### Calculated maximum atomic spin moment and maximum gap near the Fermi level for point defects in crystals that contain tellurium

The maximum atomic spin moment and maximum gap near the Fermi level shown for these 9 point defects in crystals that contain tellurium come from HSE03 calculations run in VASP. All structures come from an earlier relaxation with PBE.

| crystal | crystal structure | defect | max. spin moment of an atom (μB) | max. gap near the Fermi level (eV) |
|---|---|---|---|---|
| MgCdTeS | P3m1 | Cu-doped, +1% biaxial strain in the (0001) plane, cell of 36 atoms | 0.272 | 0.62 |
| BiSbTe3 | – | Te-on-Bi antisite, sheet, cell of 35 atoms | 0.077 | 0.74 |
| B2TeS2 | I4_1md | Sn-doped, cell of 30 atoms | 0.197 | 0.84 |
| Mg2ZnCd3Te6 | C222 | Bi-doped, cell of 24 atoms | 0.317 | 0.90 |
| GaTe | – | Ga vacancy (site 3 of 3), sheet, cell of 35 atoms | 0.254 | 1.03 |
| ZnTe | wurtzite | 5.56% Ga, +1% biaxial strain in the (0001) plane | 0.216 | 1.07 |
| Bi2Sb2Te3S3 | – | Pb-doped, sheet, cell of 20 atoms | 0.081 | 1.21 |
| CsLaZnTe3 | Cmcm | La vacancy, cell of 35 atoms | 0.361 | 1.24 |
| MgTe | wurtzite | 5.56% P, −0.75% biaxial strain in the (0001) plane | 0.161 | 2.72 |

In this table, the maximum atomic spin moment and the maximum gap near the Fermi level show no clear relation. At 0.361 μB, the maximum atomic spin moment of the La vacancy in CsLaZnTe3 is the largest in the table. That of the Te-on-Bi antisite in BiSbTe3, at 0.077 μB, is the smallest.